For 12 crystals of space group Pmm2, the Debye temperature, longitudinal speed of sound and minimum direct gap were calculated with PBEsol, using VASP, and are collected in the following table.

```
crystal      elastic Debye temperature (K)  longitudinal speed of sound (km/s)  minimum direct gap (eV)
Zn3CdO4                                331                                5.40                      0.2
AlIn5As4P2                             273                                4.49                      0.2
AlGaSbP                                337                                5.21                      0.3
Cd4TeSe3                               174                                3.47                      0.3
Cd4Te3S                                171                                3.38                      0.4
Zn2Cd4Te5Se                            182                                3.44                      0.6
GaIn3P4                                320                                5.04                      0.7
CaMgAsBr                               136                                3.11                      1.2
Mg3CdTe3Se                             183                                3.67                      1.6
Be3CdTe3Se                             282                                4.33                      2.1
Cs2TaNbO6                              296                                4.35                      2.7
NaZn2TlF6                              303                                4.38                      4.3
```

A tendency can be seen for the Debye temperature to be higher where the longitudinal speed of sound is higher. An exception is seen with AlIn5As4P2 and Cs2TaNbO6: AlIn5As4P2 has the higher longitudinal speed of sound (4.49 km/s against 4.35 km/s), yet its Debye temperature (273 K) is lower than that of Cs2TaNbO6 (296 K). The highest longitudinal speed of sound in the table is found for Zn3CdO4 (5.40 km/s), and the lowest for CaMgAsBr (3.11 km/s). The 3 crystals that contain phosphorus have a mean longitudinal speed of sound of 4.91 km/s, and the others one of 3.95 km/s.